Lattice parameter a and band gap for crystals of space group R3m that contain phosphorus

Calculated values of lattice parameter a and band gap for 7 crystals of space group R3m that contain phosphorus follow. Method: TPSS. Program: VASP. Unlike the other columns, the mean atomic mass follows directly from the formula.

```json
[
  {"crystal": "Al2PN", "a (Å)": 3.4700, "band gap (eV)": 0.0, "mean atomic mass (u)": 24.74},
  {"crystal": "B2PN", "a (Å)": 2.9143, "band gap (eV)": 0.3, "mean atomic mass (u)": 16.65},
  {"crystal": "AlPN2", "a (Å)": 3.2922, "band gap (eV)": 0.4, "mean atomic mass (u)": 21.49},
  {"crystal": "AlBP2", "a (Å)": 3.5351, "band gap (eV)": 0.7, "mean atomic mass (u)": 24.93},
  {"crystal": "GaInP2", "a (Å)": 4.0393, "band gap (eV)": 0.7, "mean atomic mass (u)": 61.62},
  {"crystal": "AlInP2", "a (Å)": 4.0358, "band gap (eV)": 1.4, "mean atomic mass (u)": 50.94},
  {"crystal": "GaAlP2", "a (Å)": 3.8809, "band gap (eV)": 1.7, "mean atomic mass (u)": 39.66}
]
```

Range of the lattice parameter a: from 2.9143 Å for B2PN to 4.0393 Å for GaInP2. The two orders, by the lattice parameter a and by the mean atomic mass, are identical. Of the listed crystals, 3 contain nitrogen. Their mean lattice parameter a is 3.2255 Å, against 3.8728 Å for the remainder.